### Crystals of space group R3m: volume per atom, minimum optical phonon frequency and formation energy

Listed below are 10 crystals of space group R3m together with their volume per atom, minimum optical phonon frequency and formation energy, each obtained from a PET-OMat-S+D3(BJ) calculation in UPET.

| crystal | volume per atom (Å³) | min. optical phonon at Γ (cm⁻¹) | formation energy (eV/atom) |
|---|---|---|---|
| Ti2BrN2Cl | 15.295 | 92 | −1.61 |
| YScN2 | 16.120 | 115 | −1.65 |
| MoS2 | 17.455 | 284 | −1.01 |
| Hf2BrN2Cl | 17.522 | 87 | −2.02 |
| Zr2BrN2Cl | 17.836 | 95 | −1.98 |
| MgZnSe2 | 24.260 | 49 | −0.92 |
| KLaBrN | 24.915 | 70 | −1.53 |
| Si3Ge6Sn5 | 26.528 | 28 | 0.08 |
| InSe | 29.292 | 39 | −0.49 |
| GeSnAs2 | 29.482 | 35 | 0.12 |

- Of the crystals listed, GeSnAs2 has the largest volume per atom, at 29.482 Å³, and Ti2BrN2Cl the smallest volume per atom, at 15.295 Å³.
- Crystals with a higher minimum optical phonon frequency tend, on the whole, to have a smaller volume per atom.
- MoS2 and Ti2BrN2Cl illustrate an exception: the minimum optical phonon frequency of MoS2 (284 cm⁻¹) is higher than that of Ti2BrN2Cl (92 cm⁻¹), but the volume per atom of MoS2 (17.455 Å³) is larger than that of Ti2BrN2Cl (15.295 Å³).
- Along the series Ti2BrN2Cl 15.295 Å³, Zr2BrN2Cl 17.836 Å³, Hf2BrN2Cl 17.522 Å³, in which a single element is replaced by the one below it in the same group, the volume per atom neither rises nor falls consistently.

It should be borne in mind that some of these crystals exist only on paper, as calculations such as these cannot establish whether each can be made.